Below are the gap between filled and empty levels and maximum atomic spin moment of 12 point defects in crystals that contain manganese. The calculations used HSE06 as implemented in VASP 6.6.1. The crystal structures were relaxed with r2SCAN before these calculations.

```
crystal    crystal structure                                      defect  gap between filled and empty levels (eV)  max. spin moment of an atom (μB)
MnBi2Te4                   –                             12.5% Sn, sheet                                      0.00                               4.5
MnGeO3                   R-3                  Au-doped, cell of 40 atoms                                      0.88                               4.6
MgMnO2                  C2/m                  Fe-doped, cell of 32 atoms                                      3.31                               4.5
Mn3WO6                   R-3                  Mo-doped, cell of 40 atoms                                      1.78                               4.6
Na14Mn2O9                P-3  Na vacancy (site 1 of 3), cell of 24 atoms                                      1.87                               4.4
MgMnTeO6                P312           Mn interstitial, cell of 28 atoms                                      0.00                               3.0
MnNiHO3               Cmc2_1           Li interstitial, cell of 25 atoms                                      0.30                               4.4
MnNiF6                   R-3                  Sn-doped, cell of 32 atoms                                      3.45                               3.0
MnGa2Se4                 I-4                                      10% Ge                                      0.93                               4.5
MnSbS2Br                C2/m                                      25% Cr                                      1.65                               4.6
MnCO3                   R-3c                Mn vacancy, cell of 39 atoms                                      0.02                               4.6
MnCN2                   R-3m                  Ge-doped, cell of 32 atoms                                      0.00                               4.5
```

The gap between filled and empty levels does not follow the maximum atomic spin moment in any clear way here.